The table below lists the ionisation energy and minimum direct gap of 7 films with (11-20) faces. I calculated all values with SCAN+rVV10 in VASP 6.6.1. I used crystal structures that had already been relaxed with HSE06.

| crystal | crystal structure | film | ionisation energy (eV) | minimum direct gap (eV) |
|---|---|---|---|---|
| ZrZnN2(11-20) | P3m1 | 9.8 Å | 4.57 | 2.63 |
| AlBN2(11-20) | R3m | 7.1 Å | 5.05 | 2.72 |
| MgCN2(11-20) | P6_3/mmc | 4.9 Å | 5.17 | 3.27 |
| Al2Ga3SbP4(11-20) | R3m | 3.9 Å | 5.74 | 2.18 |
| Zn2BeTeSe2(11-20) | P3m1 | 9.9 Å | 5.81 | 2.28 |
| Sr2ScBiO6(11-20) | R-3 | 11.6 Å | 6.23 | 1.78 |
| CaSnO3(11-20) | R-3 | 11.0 Å | 6.56 | 2.85 |

Here the ionisation energy and the minimum direct gap appear to go their own ways. The largest minimum direct gap in the table belongs to MgCN2(11-20), at 3.27 eV, and the smallest to Sr2ScBiO6(11-20), at 1.78 eV.